Point defects in crystals that contain gallium: calculated defect formation energy, gap between filled and empty levels, outward shift of the neighbours and maximum shift of a host atom

For 9 point defects in crystals that contain gallium, the table reports defect formation energy, gap between filled and empty levels, outward shift of the neighbours and maximum shift of a host atom. All entries come from r2SCAN calculations run in VASP.

| crystal | crystal structure | defect | defect formation energy (eV) | gap between filled and empty levels (eV) | mean outward shift of neighbours (Å) | max. shift of a host atom (Å) |
|---|---|---|---|---|---|---|
| AlGa4AsP4 | Cm | As-on-P antisite (site 1 of 4), cell of 30 atoms | 0.19 | 1.79 | 0.062 | 0.07 |
| Ga5Sb2As3 | Cm | As vacancy (site 1 of 3), cell of 29 atoms | 3.48 | 0.00 | -0.202 | 0.80 |
| Ga2In3As2P3 | R3m | As vacancy (next to 1 Ga and 3 In), cell of 29 atoms | 2.44 | 0.00 | -0.255 | 0.49 |
| Al4GaSb5 | Imm2 | Sb-on-Al antisite (site 1 of 2), cell of 30 atoms | 2.07 | 0.46 | 0.268 | 0.33 |
| GaAlAs2 | R3m | As-on-Ga antisite (site 2 of 2), cell of 32 atoms | 2.41 | 0.18 | 0.127 | 0.18 |
| Al3GaSbAs3 | R3m | Ga vacancy, cell of 31 atoms | 3.46 | 0.00 | -0.214 | 0.61 |
| Ga3InN4 | P3m1 | Ga vacancy (site 3 of 3), cell of 31 atoms | 6.72 | 0.17 | 0.225 | 0.23 |
| Al4GaSb2As3 | Imm2 | As-on-Al antisite (next to 2 As and 2 Sb), cell of 30 atoms | 2.10 | 0.65 | 0.129 | 0.24 |
| Ga7Te10 | R32 | Te vacancy (site 1 of 5), cell of 33 atoms | 2.29 | 0.50 | -0.375 | 0.40 |

Across the table, defect formation energy mostly falls as gap between filled and empty levels increases, so a larger gap between filled and empty levels tends to mean a lower defect formation energy. Consider the Ga vacancy in Ga3InN4 and the As vacancy in Ga2In3As2P3. Although the gap between filled and empty levels of the Ga vacancy in Ga3InN4 is larger (0.17 eV against 0.00 eV), its defect formation energy is higher: 6.72 eV against 2.44 eV.

The defects are neutral, and their energies are for atoms exchanged with the pure elements.